# Calculated volume per atom, density of states near the Fermi level, Fermi velocity and density for crystals that contain niobium

We ran WC calculations in ABINIT for 9 crystals that contain niobium, and the table gives their volume per atom, density of states near the Fermi level, Fermi velocity and density.

\begin{tabular}{lrrrrr}
\hline
crystal & structure & volume per atom (Å³) & DOS within 0.2 eV of the Fermi level (states/eV per atom) & mean Fermi velocity (×10⁵ m/s) & density (g/cm³) \\
\hline
HfNbC2 & P4/mmm & 11.64 & 0.299 & 6.991 & 10.5 \\
NbRu & CsCl type & 15.57 & 1.521 & 3.212 & 10.3 \\
NbC & rock salt & 11.06 & 0.363 & 8.131 & 7.9 \\
NbP & WC type & 15.69 & 0.254 & 3.149 & 6.6 \\
NbP & rock salt & 15.94 & 0.736 & 6.694 & 6.5 \\
NbAl & Cmmm & 16.49 & 0.454 & 5.412 & 6.0 \\
NbP & P6\_3/mmc & 19.00 & 0.503 & 4.306 & 5.4 \\
NbP & zinc blende & 21.22 & 1.042 & 2.922 & 4.8 \\
NbAl3 & I4/mmm & 15.72 & 0.157 & 2.948 & 4.6 \\
\hline
\end{tabular}

No crystal here exceeds the density of HfNbC2, which is 10.5 g/cm³, and none falls below that of NbAl3, which is 4.6 g/cm³. The density and the volume per atom tend to move in opposite directions: a higher density usually comes with a smaller volume per atom. Compare NbAl with NbAl3. With 6.0 g/cm³, NbAl has a higher density than NbAl3 (4.6 g/cm³), and still its volume per atom of 16.49 Å³ is larger than that of NbAl3, which is 15.72 Å³. Although NbAl has the larger volume per atom, it is the denser of the two, because its mean atomic mass is 59.9 u compared with 43.5 u for NbAl3. A mean density of 5.8 g/cm³ holds for the 4 crystals that contain phosphorus, compared with 7.9 g/cm³ for the others.